Point defects in crystals that contain oxygen: maximum shift of a host atom and defect formation energy

Below are 15 point defects in crystals that contain oxygen, each with its maximum shift of a host atom and defect formation energy as calculated with MACE-MPA-0 in MACE.

<table>
<tr><th>crystal</th><th>crystal structure</th><th>defect</th><th>max. shift of a host atom (Å)</th><th>defect formation energy (eV)</th></tr>
<tr><td>Ta2O5</td><td>Pbam</td><td>Ta interstitial, cell of 29 atoms</td><td>0.698</td><td>13.02</td></tr>
<tr><td>Sr2HfSnO6</td><td>C2/m</td><td>O vacancy (3-fold site), cell of 29 atoms</td><td>0.376</td><td>5.12</td></tr>
<tr><td>ScInCu2O4</td><td>P-3m1</td><td>In vacancy, −1% biaxial strain in the (0001) plane, cell of 31 atoms</td><td>0.141</td><td>5.07</td></tr>
<tr><td>LiNbO3</td><td>R3c</td><td>Li vacancy, cell of 39 atoms</td><td>0.159</td><td>4.47</td></tr>
<tr><td>MgZnAl4O8</td><td>F-43m</td><td>H interstitial, cell of 29 atoms</td><td>0.078</td><td>2.77</td></tr>
<tr><td>Ba2TeO</td><td>C2/m</td><td>Te vacancy, +0.75% biaxial strain in the (11-20) plane, cell of 35 atoms</td><td>0.358</td><td>2.22</td></tr>
<tr><td>BeO</td><td>wurtzite</td><td>O vacancy, cell of 35 atoms</td><td>0.359</td><td>2.20</td></tr>
<tr><td>CdO</td><td>zinc blende</td><td>Cd vacancy, cell of 31 atoms</td><td>0.266</td><td>1.98</td></tr>
<tr><td>AlGaIn2O6</td><td>Cm</td><td>O interstitial, cell of 31 atoms</td><td>0.772</td><td>1.10</td></tr>
<tr><td>Ru3PbO8</td><td>Cmmm</td><td>O interstitial, cell of 25 atoms</td><td>0.719</td><td>0.98</td></tr>
<tr><td>Ba3LiRu2O9</td><td>P6_3/mmc</td><td>O interstitial, cell of 31 atoms</td><td>0.510</td><td>0.76</td></tr>
<tr><td>TiGe2SnO8</td><td>Cmmm</td><td>Sn-on-Ge antisite, cell of 24 atoms</td><td>0.141</td><td>0.09</td></tr>
<tr><td>MgZn5O6</td><td>P3m1</td><td>Li interstitial, cell of 37 atoms</td><td>0.213</td><td>-0.11</td></tr>
<tr><td>IrO2</td><td>P4_2/mnm</td><td>H interstitial, cell of 25 atoms</td><td>0.266</td><td>-0.22</td></tr>
<tr><td>MgZn3O4</td><td>P3m1</td><td>Mg-on-Zn antisite (site 1 of 6), cell of 48 atoms</td><td>0.020</td><td>-2.41</td></tr>
</table>

Between the defect formation energy and the maximum shift of a host atom there is no clear pattern here. Split the table: 3 crystals contain magnesium. Their mean maximum shift of a host atom is 0.104 Å, against 0.397 Å for the rest. The maximum shift of a host atom ranges from 0.020 Å for the Mg-on-Zn antisite in MgZn3O4 up to 0.772 Å for the O interstitial in AlGaIn2O6. These are neutral defects. Atoms removed or added are exchanged with the pure elements.